Table of point defects in crystals that contain nitrogen with change in volume per atom and distance to the site's neighbours

We calculate change in volume per atom and distance to the site's neighbours for 12 point defects in crystals that contain nitrogen with PET-OMAD-S, running UPET, and list the results below.

| crystal | crystal structure | defect | change in volume (%) | mean distance to neighbours (Å) |
|---|---|---|---|---|
| HfTi3N4 | Pmmm | 25% P | 15.76 | 2.3799 |
| Ti3VC2N2 | R3m | 12.5% S | 3.08 | 2.3130 |
| Y2Sc4InN7 | I4mm | 25% Sn | 2.73 | 2.3573 |
| HfNbCN | R3m | Si-doped, +1.5% biaxial strain in the (0001) plane, cell of 28 atoms | 2.08 | 2.4411 |
| ZrTi2N3 | I4/mmm | Na-doped, cell of 30 atoms | 0.89 | 2.2713 |
| TaNbN2 | P-6m2 | Hf-doped, cell of 36 atoms | 0.47 | 2.2464 |
| WMo7N8 | P2/m | 6.25% O | 0.47 | 2.2344 |
| YSc2AlN4 | C2 | 25% Ge | 0.35 | 2.1860 |
| ScN | rock salt | 12.5% Hf | 0.03 | 2.2124 |
| HfN | rock salt | Cu-doped, cell of 54 atoms | −0.12 | 2.3186 |
| Sc3InN | P4/mmm | 16.7% O, −0.5% biaxial strain in the (001) plane | −0.15 | 2.2334 |
| Y2ScAlN4 | R3m | 25% Ti | −5.83 | 2.1662 |

The distance to the site's neighbours is largest for Si-doped HfNbCN (2.4411 Å) and smallest for Y2ScAlN4 with 25% Ti (2.1662 Å). The distance to the site's neighbours and the change in volume per atom tend to rise together here: a larger distance to the site's neighbours usually comes with a larger change in volume per atom. Not every pair follows the pattern. For Cu-doped HfN and WMo7N8 with 6.25% O, the distances to the site's neighbours are 2.3186 Å and 2.2344 Å, so Cu-doped HfN has the larger distance to the site's neighbours, yet the changes in volume per atom are −0.12 % and 0.47 %, and the change in volume per atom of Cu-doped HfN is the smaller one. For the 3 entries that contain hafnium, the mean distance to the site's neighbours comes to 2.3799 Å. The other entries give 2.2467 Å.